The table below covers 12 crystals that contain oxygen. The density, minimum direct gap and mean nearest-neighbour distance in it were calculated with MS2, using VASP. Unlike the other values, the mean atomic mass doesn't come from a calculation. The formula fixes it.

```
crystal,structure,density (g/cm³),minimum direct gap (eV),mean atomic mass (u),mean nearest-neighbour distance (Å)
TaAlPb2O6,P4/mmm,9.81,1.5,72,2.082
CeO2,fluorite,7.20,2.2,57,2.344
SrSnO3,cubic perovskite,6.28,2.6,51,2.202
LaCoO3,R-3c,7.46,1.1,49,2.019
BaTiO3,P4mm,6.04,2.3,47,2.148
Y2GaInO6,P-6m2,5.73,2.9,46,2.058
TaVO5,P2/m,6.60,0.9,45,1.877
ZrGeO4,Pmn2_1,5.63,2.2,38,1.952
K2InBO4,F-43m,3.48,2.4,33,1.999
Li2MoGeO6,R-3,4.86,2.7,28,1.911
KO,P4_2/mnm,2.19,2.5,28,2.070
TiSiO4,P2/c,3.90,3.1,23,1.809
```

So density and mean atomic mass tend to rise together, and a higher density generally means a higher mean atomic mass. If you compare TaVO5 with BaTiO3, it goes against the trend. TaVO5 has the higher density (6.60 g/cm³ against 6.04 g/cm³), and still its mean atomic mass (45 u) is lower than that of BaTiO3 (47 u).

Although the atoms of BaTiO3 are heavier, it is the less dense of the two. The reason is that they take up more room: 12.83 Å³ per atom against 11.21 Å³ for TaVO5, and density is mean atomic mass divided by volume per atom. The density spans from 2.19 g/cm³ for KO up to 9.81 g/cm³ for TaAlPb2O6.

It is worth keeping in mind that some of these crystals exist only on paper. The calculations say nothing about whether each one can actually be made.